**Minimum direct gap, effective hole mass and minimum optical phonon frequency for a set of crystals of three elements**

The table below lists the minimum direct gap, effective hole mass and minimum optical phonon frequency of 18 crystals of three elements. I calculate all values with PBEsol in the unnamed code.

| crystal | structure | minimum direct gap (eV) | hole mass (mₑ) | min. optical phonon at Γ (cm⁻¹) |
|---|---|---|---|---|
| Si3GeO8 | Cmmm | 3.9 | 1.281 | 198.7 |
| TiSiO4 | I4_1md | 1.6 | 1.544 | -77.3 |
| Cs5RbI6 | P-3m1 | 3.9 | 1.181 | 18.0 |
| Zn2SiO4 | Pbam | 2.4 | 1.176 | 77.1 |
| Sc3Al2N5 | Immm | 1.0 | 0.404 | 142.3 |
| K3I2Cl | P-3m1 | 3.8 | 1.127 | 43.9 |
| ThNa2F6 | P-62m | 6.7 | 2.502 | -50.5 |
| GaInO3 | R3c | 1.8 | 1.506 | 133.2 |
| Cd5Te4Se | R3m | 0.3 | 0.124 | 20.9 |
| Cd4HgS5 | I-4 | 0.7 | 0.213 | 42.0 |
| LuTaO4 | Cmc2_1 | 3.8 | 1.867 | 62.2 |
| Al3As2P | Cmc2_1 | 1.9 | 0.338 | 74.2 |
| Sc4GaN5 | Immm | 0.7 | 0.405 | 91.5 |
| ZnPbS2 | P-4m2 | 1.5 | 0.559 | 53.2 |
| Ga2HgSe2 | C2/m | 1.0 | 0.234 | 12.9 |
| Ga7BN8 | Pm | 2.2 | 0.516 | 140.8 |
| Al4Sb3As | R3m | 0.4 | 0.183 | 41.8 |
| GaAlAs2 | P-4m2 | 1.1 | 0.155 | 69.1 |

On the whole, the effective hole mass rises with the minimum direct gap: where the minimum direct gap is larger, the effective hole mass tends to be larger too. Compare K3I2Cl with TiSiO4. The minimum direct gap is 3.8 eV for K3I2Cl and 1.6 eV for TiSiO4. The effective hole mass is 1.127 mₑ and 1.544 mₑ. So K3I2Cl has the larger minimum direct gap and yet the smaller effective hole mass. Another exception comes from GaAlAs2 and Sc4GaN5. The minimum direct gap of GaAlAs2 is larger, at 1.1 eV compared with 0.7 eV for Sc4GaN5, but GaAlAs2 still shows an effective hole mass of 0.155 mₑ, which is smaller than the 0.405 mₑ of Sc4GaN5. The minimum direct gap is largest for ThNa2F6, at 6.7 eV, and smallest for Cd5Te4Se, at 0.3 eV.

The negative values in the table mark imaginary frequencies, and an imaginary frequency shows that the structure isn't stable in this form.